# Calculated transverse speed of sound and elastic constant C44 for crystals that contain indium

Below are transverse speed of sound and elastic constant C44 for 12 crystals that contain indium. Every value comes from PBE calculations done in the unnamed plane-wave code.

```
crystal,structure,transverse speed of sound (km/s),C44 (GPa)
Sc3InN4,R-3m,4.80,101.90
V3InN4,Pm-3m,4.13,110.06
GaInO3,P6_3/mmc,3.36,87.85
ScGaIn2O6,P-6m2,3.33,72.50
Ga2InCuO4,P-6m2,3.14,36.80
YInO3,R32,3.10,56.13
GaInS3,R-3,2.35,18.00
LiIn2CuS4,I-4,2.31,29.85
ZnInTlO4,R3m,2.15,39.35
GaInCdSe4,I-4,1.80,21.94
MgIn3,P4/mmm,1.31,10.05
Y2InPb5,I4/mmm,1.21,22.22
```

At the top of the range sits Sc3InN4, with a transverse speed of sound of 4.80 km/s. Y2InPb5 is at the bottom with 1.21 km/s. There is a general tendency for a higher elastic constant C44 to come with a higher transverse speed of sound. Not every pair follows the tendency. The elastic constant C44 of ZnInTlO4 is higher than that of GaInS3 (39.35 GPa versus 18.00 GPa), while its transverse speed of sound of 2.15 km/s is lower than the 2.35 km/s of GaInS3.